Calculated density and volume per atom for crystals of three elements

Density and volume per atom were calculated for 13 crystals of three elements with PET-OMAD-S+D3(BJ) in UPET 0.3.1 and are collected below. The mean atomic mass needs no calculation and is given from the formula.

```
crystal,structure,density (g/cm³),volume per atom (Å³),mean atomic mass (u)
HfSnO4,P2_1/m,8.857,11.29,60.2
ZnSiN2,R-3m,6.052,8.33,30.4
Ti3GeO8,Immm,4.785,9.96,28.7
WMoSe4,Pmmn,8.792,18.75,99.3
Ge3Bi2O9,P6_3/m,6.423,14.40,55.7
GaB7N8,Imm2,2.733,9.78,16.1
W2Se3S,P-6m2,9.668,18.23,106.1
SiSnC2,P6_3mc,5.530,12.82,42.7
CaClF,P4/nmm,3.252,16.09,31.5
LiAsF6,R-3,3.517,11.56,24.5
SiGeO4,Cmmm,5.358,8.51,27.5
SrNiO3,P6_3mc,5.636,11.45,38.9
Si3C3N8,P-6,3.415,8.07,16.6
```

- Range of volume per atom: from 8.07 Å³ for Si3C3N8 to 18.75 Å³ for WMoSe4.
- Where the mean atomic mass is higher, the volume per atom is mostly larger too.
- HfSnO4 and CaClF go against the trend. Mean atomic mass: 60.2 u and 31.5 u. Volume per atom: 11.29 Å³ and 16.09 Å³, so the volume per atom of HfSnO4 is smaller.
- The 3 crystals that contain nitrogen average 8.73 Å³ in volume per atom. The others average 13.31 Å³.